This memo reports the transverse speed of sound, bulk modulus, longitudinal speed of sound and density of 18 crystals that contain germanium. All values were calculated with PET-OMat-S using UPET. Not every crystal considered here is necessarily one that can be made. Calculations of this kind do not decide that, and some of the crystals exist only on paper.

\begin{tabular}{lrrrr}
\hline
crystal & transverse speed of sound (km/s) & bulk modulus (GPa) & longitudinal speed of sound (km/s) & density (g/cm³) \\
\hline
Pt6Si2Ge (P-6) & 1.57 & 192.7 & 3.94 & 15.78 \\
GeS (R3m) & 2.36 & 37.6 & 4.07 & 4.12 \\
Pt2SiGe (P4mm) & 1.87 & 155.1 & 4.08 & 12.93 \\
Ta3NbGe4Bi2Sb2 (I4mm) & 2.53 & 121.4 & 4.43 & 10.92 \\
Si2Ge3Sn3 (Fmm2) & 2.67 & 50.9 & 4.49 & 4.78 \\
Pd2SiGe (P2\_1/m) & 2.36 & 132.6 & 4.86 & 8.19 \\
Ca3SiGe5 (R3) & 2.89 & 51.6 & 4.88 & 4.05 \\
Si4GeSn3 (P-43m) & 2.97 & 56.1 & 4.99 & 4.26 \\
Si2Ge3Sn (P3m1) & 2.96 & 58.8 & 5.00 & 4.45 \\
Zr2PdPtSiGe (Pmm2) & 2.63 & 136.2 & 5.05 & 8.36 \\
Ge3C (P3m1) & 2.82 & 81.7 & 5.06 & 5.43 \\
HfMn3Fe3Ge6 (P2) & 3.08 & 130.9 & 5.27 & 8.67 \\
FeNiGe2 (Pmn2\_1) & 2.84 & 138.1 & 5.29 & 8.04 \\
Si5GeSn2 (Amm2) & 3.29 & 65.6 & 5.61 & 3.86 \\
TaWSi2Ge2 (Amm2) & 3.54 & 170.0 & 5.75 & 10.41 \\
Ru2SiGe (P2\_1/m) & 3.17 & 192.9 & 5.95 & 8.77 \\
SiGe (P6\_3mc) & 3.76 & 72.8 & 6.16 & 3.81 \\
Si11Ge (C222) & 3.53 & 97.3 & 6.74 & 3.38 \\
\hline
\end{tabular}

At 15.78 g/cm³, the density of Pt6Si2Ge is the highest in this set. That of Si11Ge, at 3.38 g/cm³, is the lowest. The data indicate that bulk modulus and density tend to increase together. A higher bulk modulus is mostly accompanied by a higher density.

This does not hold for Si11Ge and Si2Ge3Sn3. The bulk modulus is 97.3 GPa for Si11Ge and 50.9 GPa for Si2Ge3Sn3, whereas the density is 3.38 g/cm³ for Si11Ge and 4.78 g/cm³ for Si2Ge3Sn3, so that the density of Si11Ge is lower. Separating the 3 crystals that contain platinum from the rest gives mean densities of 12.36 g/cm³ and 6.21 g/cm³, respectively. Pt6Si2Ge and Ru2SiGe have almost equal bulk moduli, 192.7 GPa and 192.9 GPa. Their densities, however, are clearly different: 15.78 g/cm³ and 8.77 g/cm³.